Calculations with PET-MAD-S 1.6 in UPET give the elastic constant C11, elastic constant C13 and volume per atom of the 8 crystals of two elements shown in the table.

```
crystal	structure	C11 (GPa)	C13 (GPa)	volume per atom (Å³)
Si2C	P-3m1	211	110.76	13.111
Ta3C2	P6_3/mmc	366	166.30	13.323
TaRu11	R32	430	138.09	13.860
LiAs	P4/mmm	109	30.02	16.075
Al5Pt	I4/mcm	207	70.81	16.517
Ta3Pd2	I4/mmm	204	143.32	16.729
Ti6Ta	I4/mmm	83	83.28	17.380
Zn5Sn7	I4mm	54	42.53	23.022
```

The volume per atom is largest for Zn5Sn7 and smallest for Si2C, at 23.022 Å³ and 13.111 Å³ respectively. A higher elastic constant C11 mostly goes with a smaller volume per atom in this table. Compare TaRu11 and Si2C: the elastic constant C11 is 430 GPa for TaRu11 and 211 GPa for Si2C, so TaRu11 has the higher elastic constant C11. Its volume per atom, however, is larger: 13.860 Å³ against 13.111 Å³.